# The shear modulus, volume per atom and minimum optical phonon frequency of crystals that contain zirconium

This table collects the calculated shear modulus, volume per atom and minimum optical phonon frequency of 15 crystals that contain zirconium. All values come from PET-MAD-S 1.6 calculations carried out in UPET 0.3.1.

```
crystal,shear modulus (GPa),volume per atom (Å³),min. optical phonon at Γ (cm⁻¹)
ZrTaNb4N6 (P3m1),179,10.9,76.6
ZrTi4N5 (Immm),148,10.1,153.1
ZrTaCN (P4/mmm),148,11.7,137.9
ZrSiO4 (Cmmm),137,10.3,146.4
Zr3HfN4 (C2/m),131,12.0,121.6
ZrMoSi3Ge (Amm2),101,15.1,125.5
Zr2SeC (R-3m),99,16.6,157.0
Zr4Al2CN (P-3m1),97,16.9,72.6
ZrWSi4 (C2/m),97,15.1,175.9
ZrPtSi (Pnma),81,16.4,72.6
ZrTi2Zn2Sn2 (Fmmm),61,18.4,75.7
ZrSiC2 (P-4m2),59,13.2,263.3
ZrHfCu (I4mm),46,18.9,137.5
ZrHf (Cm),42,23.1,69.6
Zr3PtS8 (R-3m),25,22.9,-32.6
```

The highest shear modulus in the table belongs to ZrTaNb4N6, at 179 GPa, and the lowest to Zr3PtS8, at 25 GPa. On the whole, a larger volume per atom goes with a lower shear modulus. Compare Zr2SeC with ZrSiC2: the volume per atom is 16.6 Å³ for Zr2SeC and 13.2 Å³ for ZrSiC2, so larger for Zr2SeC, whereas the shear modulus of Zr2SeC, 99 GPa, is higher than that of ZrSiC2, 59 GPa. The mean shear modulus is 141 GPa for the 5 crystals that contain nitrogen and 75 GPa for the remainder. A negative entry in the phonon table stands for an imaginary frequency and shows that the structure is not stable in this form. These results say nothing about whether each crystal can be synthesised, and some of the structures exist only in theory.